# Point defects in crystals that contain molybdenum and their maximum gap near the Fermi level and change in volume per atom

The table below lists the maximum gap near the Fermi level and change in volume per atom of 8 point defects in crystals that contain molybdenum, all calculated at the rVV10 level with the unnamed code.

```
crystal  crystal structure                                                            defect  max. gap near the Fermi level (eV)  change in volume (%)
MoO3                  Pnma                                                          12.5% Mn                                 0.3                 −1.33
MoSe2             P6_3/mmc                                        Hf-doped, cell of 24 atoms                                 0.5                  1.83
WMoO6                   Pm  F-doped, +3% biaxial strain in the (001) plane, cell of 32 atoms                                 1.3                  0.46
WMo3O12                 Pm                                                           2.08% P                                 0.5                  3.85
MoS2              P6_3/mmc                                                          12.5% Cu                                 0.3                  0.82
WMo3Te8              P-6m2                                                          4.17% Sb                                 0.3                 −0.49
MoTe2             P6_3/mmc                                                          6.25% Se                                 0.7                 −1.15
WMoTe4                  Cm                                         V-doped, cell of 36 atoms                                 0.6                 −0.79
```

As far as these crystals are concerned, the change in volume per atom and the maximum gap near the Fermi level seem to vary independently.